VASP was used with PBE to calculate the surface energy, net spin moment per atom, mean nearest-neighbour distance and work function of the 17 films with (010) faces tabulated below.

| crystal | crystal structure | film | surface energy (J/m²) | net moment per atom (μB) | mean nearest-neighbour distance (Å) | work function (eV) |
|---|---|---|---|---|---|---|
| VO2(010) | Pnma | 3.9 Å | 0.28 | 0.33 | 1.79 | 5.0 |
| FeCoB(010) | Pbcm | 10.1 Å | 3.13 | 1.07 | 2.06 | 3.9 |
| FeCo2Pt3(010) | C2/m | 5.7 Å | 2.14 | 1.44 | 2.63 | 5.0 |
| FeCo(010) | Cmmm | 10.1 Å | 2.25 | 2.23 | 2.42 | 4.9 |
| Fe3Co(010) | Cmmm | 4.0 Å | 2.30 | 2.49 | 2.39 | 4.7 |
| TiVO4(010) | Cmmm | 13.2 Å | 0.21 | 0.17 | 1.88 | 5.4 |
| NbMnP(010) | Pnma | 3.6 Å | 2.36 | 0.55 | 2.42 | 4.3 |
| VWO4(010) | Cmmm | 6.9 Å | 0.70 | 0.38 | 1.94 | 5.2 |
| AlCo(010) | C2/m | 3.9 Å | 1.96 | 0.55 | 2.40 | 4.5 |
| TiTaO4(010) | Cmmm | 13.6 Å | 0.40 | 0.12 | 1.98 | 4.3 |
| Co2Rh(010) | Immm | 5.4 Å | 2.38 | 1.56 | 2.52 | 4.7 |
| CrSb2(010) | Pnnm | 10.3 Å | 0.78 | 1.07 | 2.74 | 4.7 |
| CoNi3Pd2(010) | Amm2 | 5.6 Å | 1.82 | 0.80 | 2.45 | 4.8 |
| TaVO4(010) | Cmmm | 13.5 Å | 0.47 | 0.33 | 1.97 | 4.8 |
| Fe5Ni(010) | Cmmm | 6.0 Å | 2.46 | 2.38 | 2.45 | 4.7 |
| FeSb2(010) | Pnnm | 9.8 Å | 0.89 | 0.49 | 2.56 | 4.7 |
| CrNiTe2(010) | Imm2 | 17.1 Å | 0.66 | 0.82 | 2.65 | 4.6 |

Across the set, net spin moment per atom ranges from 0.12 μB for TiTaO4(010) to 2.49 μB for Fe3Co(010). Sorting the table by surface energy shows that the net spin moment per atom is mostly larger where the surface energy is higher, though not in every case. FeCoB(010) and Fe3Co(010) go against this tendency. The surface energy of FeCoB(010) is higher (3.13 J/m² compared with 2.30 J/m²), but its net spin moment per atom, at 1.07 μB, is smaller than the 2.49 μB of Fe3Co(010). The 6 crystals that contain iron have a mean net spin moment per atom of 1.68 μB. For the remaining entries the mean is 0.61 μB. For NbMnP(010) and Co2Rh(010), the surface energy is much the same, 2.36 J/m² as against 2.38 J/m². The net spin moment per atom is not: 0.55 μB for NbMnP(010) and 1.56 μB for Co2Rh(010).